# Crystals of space group C2: volume per atom and density

In the table below, 13 crystals of space group C2 are listed together with their volume per atom and density, which were calculated with PBEsol using GPAW 26.7.0. The values of the mean atomic mass follow directly from the chemical formula and are not calculated results.

```json
[
  {"crystal": "ZrSi3O8", "volume per atom (Å³)": 17.84, "mean atomic mass (u)": 25.3, "density (g/cm³)": 2.35},
  {"crystal": "GeO2", "volume per atom (Å³)": 19.66, "mean atomic mass (u)": 34.9, "density (g/cm³)": 2.95},
  {"crystal": "SiC", "volume per atom (Å³)": 10.65, "mean atomic mass (u)": 20.0, "density (g/cm³)": 3.13},
  {"crystal": "HfSi4GeO12", "volume per atom (Å³)": 14.10, "mean atomic mass (u)": 30.9, "density (g/cm³)": 3.63},
  {"crystal": "Zn2Si2AsP3", "volume per atom (Å³)": 19.37, "mean atomic mass (u)": 44.3, "density (g/cm³)": 3.80},
  {"crystal": "Ga3InCd2S8", "volume per atom (Å³)": 23.23, "mean atomic mass (u)": 57.5, "density (g/cm³)": 4.11},
  {"crystal": "Ga3In4As7", "volume per atom (Å³)": 25.80, "mean atomic mass (u)": 85.2, "density (g/cm³)": 5.48},
  {"crystal": "Cd4GeSn3As8", "volume per atom (Å³)": 27.14, "mean atomic mass (u)": 92.4, "density (g/cm³)": 5.65},
  {"crystal": "Zn4SiPb3As8", "volume per atom (Å³)": 24.95, "mean atomic mass (u)": 94.4, "density (g/cm³)": 6.28},
  {"crystal": "Nb4P4Se3S", "volume per atom (Å³)": 16.70, "mean atomic mass (u)": 63.7, "density (g/cm³)": 6.34},
  {"crystal": "ZnCdHgS3", "volume per atom (Å³)": 20.26, "mean atomic mass (u)": 79.1, "density (g/cm³)": 6.48},
  {"crystal": "AgAuSn3", "volume per atom (Å³)": 23.62, "mean atomic mass (u)": 132.2, "density (g/cm³)": 9.29},
  {"crystal": "Ga3Au2Pt", "volume per atom (Å³)": 17.55, "mean atomic mass (u)": 133.0, "density (g/cm³)": 12.59}
]
```

In this set, the density is highest for Ga3Au2Pt and lowest for ZrSi3O8, with values of 12.59 g/cm³ and 2.35 g/cm³. For most entries, a higher density is accompanied by a higher mean atomic mass.

This does not hold for Nb4P4Se3S and Ga3In4As7. The density of Nb4P4Se3S is higher (6.34 g/cm³ against 5.48 g/cm³), but its mean atomic mass is lower (63.7 u against 85.2 u). Because density is the mean atomic mass divided by the volume per atom, the smaller density of Ga3In4As7 relative to Nb4P4Se3S is explained by the room its atoms take up. Its volume per atom is 25.80 Å³, compared with 16.70 Å³ for Nb4P4Se3S, which more than offsets its heavier atoms. Similarly, the tendency is not reproduced in the comparison of ZnCdHgS3 with Cd4GeSn3As8. Of the two, ZnCdHgS3 has the higher density (6.48 g/cm³, compared with 5.65 g/cm³ for Cd4GeSn3As8), while its mean atomic mass (79.1 u) is lower than that of Cd4GeSn3As8 (92.4 u). Despite its heavier atoms, Cd4GeSn3As8 is less dense than ZnCdHgS3. Each atom of Cd4GeSn3As8 occupies more room (27.14 Å³ against 20.26 Å³), and because density equals mean atomic mass over volume per atom, this accounts for the difference. Taken together, the 3 crystals that contain oxygen give a mean density of 2.98 g/cm³, the remaining ones a mean of 6.32 g/cm³.